## Table of maximum zone-centre phonon frequency without LO shift and band gap for crystals of space group I-4

Below are the maximum zone-centre phonon frequency without LO shift and band gap of 17 crystals of space group I-4. All values come from LDA calculations run in CP2K.

\begin{tabular}{lrr}
\hline
crystal & max. phonon at Γ, no LO shift (cm⁻¹) & band gap (eV) \\
\hline
YInAg2Se4 & 226 & 0.894 \\
Cu2ZnSnSe4 & 228 & 0.000 \\
In4Sb2AsP & 307 & 0.000 \\
AlGaCu2Te4 & 308 & 0.663 \\
ZnCuAgSnS4 & 336 & 0.000 \\
Ga4BiSb2P & 336 & 0.000 \\
GaTlCu2S4 & 336 & 0.000 \\
AlGaAg2Se4 & 348 & 0.568 \\
Ga4Sb2AsP & 350 & 0.523 \\
AlGaCu2Se4 & 350 & 0.507 \\
AlGa4As5 & 353 & 0.760 \\
YGaCu2S4 & 356 & 1.396 \\
Si4Ge5Sn & 406 & 0.524 \\
ScAl2InN4 & 685 & 2.743 \\
GaNO4 & 936 & 4.248 \\
BAsO4 & 939 & 4.919 \\
BSbO4 & 944 & 2.750 \\
\hline
\end{tabular}

The maximum zone-centre phonon frequency without LO shift and the band gap mostly move together here. A crystal with a higher maximum zone-centre phonon frequency without LO shift usually also has a larger band gap. The trend does not hold for AlGaCu2Se4 and YInAg2Se4. The maximum zone-centre phonon frequency without LO shift is 350 cm⁻¹ for AlGaCu2Se4 and 226 cm⁻¹ for YInAg2Se4, while the band gap is 0.507 eV for AlGaCu2Se4, which is smaller than the 0.894 eV of YInAg2Se4. Keep in mind that LDA usually gives band gaps smaller than those measured.